# The net spin moment per atom and Poisson's ratio of crystals of space group C2/c

This table contains the net spin moment per atom and Poisson's ratio of 6 crystals of space group C2/c. All values were obtained from calculations with PBEsol in the unnamed code.

\begin{tabular}{lrr}
\hline
crystal & net moment per atom (μB) & Poisson's ratio \\
\hline
Mn5B2 & 0.26 & 0.316 \\
SrCoGe2O6 & 0.30 & 0.324 \\
FeTeO4F & 0.71 & 0.235 \\
FeSO4F & 0.71 & 0.214 \\
Co5B2 & 0.72 & 0.338 \\
Fe5B2 & 1.31 & 0.289 \\
\hline
\end{tabular}

The Poisson's ratio ranges from 0.214 for FeSO4F to 0.338 for Co5B2. There is no evident relation in this table between the net spin moment per atom of a crystal and its Poisson's ratio. A similar net spin moment per atom, 0.71 μB for FeTeO4F and 0.72 μB for Co5B2, does not imply a similar Poisson's ratio: the values are 0.235 and 0.338. A mean Poisson's ratio of 0.246 is found for the 3 crystals that contain iron, compared with 0.326 for the rest of the table.

It should be borne in mind that these calculations cannot show whether every crystal considered here can be made. Some are known only as hypothetical structures.